# Band gaps of crystals that contain indium

Using LAK as implemented in VASP, the band gaps of 8 crystals that contain indium were calculated. The results are shown below. All structures used here had first been relaxed with PBE. The column for mean atomic mass needs no calculation, since it follows from the chemical formula.

```
crystal      structure  mean atomic mass (u)  band gap (eV)
In2Au3SnBi3       P3m1                174.02            0.0
InRh2Ge3          Fmm2                 89.75            0.0
GaInAs2            R3m                 83.60            0.2
AlInSbP           P3m1                 73.63            0.0
NbInS2O2          Cmmm                 50.64            0.0
AlGa2In3N6        P3m1                 49.58            0.9
ScInN2          P4/mmm                 46.95            1.3
InHF2           P4/mmm                 38.46            2.0
```

Taken as a whole, the table shows a tendency for the band gap to be smaller in crystals whose mean atomic mass is higher. For GaInAs2 (mean atomic mass 83.60 u, band gap 0.2 eV) and NbInS2O2 (mean atomic mass 50.64 u, band gap 0.0 eV), the tendency fails: the higher mean atomic mass belongs to GaInAs2, yet its band gap is larger.